The table below lists the ionisation energy, electron affinity and band gap of 6 films that contain selenium, all calculated with rev-vdW-DF2 in VASP. The crystal structures used here had been relaxed beforehand with r2SCAN.

\begin{tabular}{lrrrrr}
\hline
crystal & crystal structure & film & ionisation energy (eV) & electron affinity (eV) & band gap (eV) \\
\hline
ZnCdSe2(11-20) & P3m1 & 4.1 Å & 6.134 & 3.87 & 2.3 \\
Ca2TeSe(11-20) & R3m & 9.5 Å & 5.314 & 3.09 & 2.2 \\
InAgSe2(110) & I-42d & 4.3 Å & 6.035 & 4.24 & 1.8 \\
CdPbSe2(10-10) & P6\_3mc & 3.7 Å & 5.260 & 4.08 & 1.2 \\
Ge6TeSe5(010) & Cm & 5.9 Å & 5.345 & 4.36 & 1.0 \\
Pb3TeSe2(010) & C2/c & 19.8 Å & 4.851 & 4.50 & 0.3 \\
\hline
\end{tabular}

Looking down the band gap column, the largest value belongs to ZnCdSe2(11-20) (2.3 eV) and the smallest to Pb3TeSe2(010) (0.3 eV). Crystals with a larger band gap mostly have a smaller electron affinity. Not every pair follows this. Although ZnCdSe2(11-20) has a larger band gap than Ca2TeSe(11-20) (2.3 eV against 2.2 eV), its electron affinity is larger (3.87 eV against 3.09 eV).